Net spin moment per atom outside the frozen 4f shells and formation energy calculated for crystals that contain iron

The table below gives the net spin moment per atom outside the frozen 4f shells and formation energy for 14 crystals that contain iron. All values were obtained from PBE calculations carried out in VASP 6.6.1.

```
crystal                net moment per atom, without frozen 4f (μB)  formation energy (eV/atom)
Tm4Zr5Fe2As4 (P4/mbm)                                         0.03                      -0.691
Er4FeGe (P4/mcc)                                              0.00                      -0.282
Dy2FeSi2 (C2/m)                                               0.00                      -0.705
DyFe9Pb2 (P4/mbm)                                             1.69                       0.162
TbFe4B (P6/mmm)                                               1.28                      -0.227
TbFe2SiC (Cmcm)                                               0.00                      -0.526
TmTiFe10Ni (Imm2)                                             1.53                      -0.115
Sm2Fe6Si3 (Amm2)                                              0.00                      -0.336
Pr4FeHg (F-43m)                                               0.04                      -0.109
NdFe4As12 (Im-3)                                              0.04                      -0.375
PrMn3FeB (P6/mmm)                                             1.21                       0.005
Tm3Fe13B2 (P6/mmm)                                            1.38                      -0.191
Nd4InFe (F-43m)                                               0.01                      -0.140
Er2Fe11Ni6 (R-3m)                                             1.49                      -0.131
```

In general, the net spin moment per atom outside the frozen 4f shells increases with the formation energy, so that a higher formation energy mostly goes along with a larger net spin moment per atom outside the frozen 4f shells. Comparing Er4FeGe and Tm4Zr5Fe2As4 shows a deviation from this behaviour, since Er4FeGe combines a higher formation energy (-0.282 eV/atom against -0.691 eV/atom) with a net spin moment per atom outside the frozen 4f shells that is smaller (0.00 μB against 0.03 μB). Values of the formation energy span the interval between -0.705 eV/atom, found for Dy2FeSi2, and 0.162 eV/atom, found for DyFe9Pb2. For the 3 crystals that contain silicon, we obtain a mean formation energy of -0.522 eV/atom, while the rest average -0.190 eV/atom.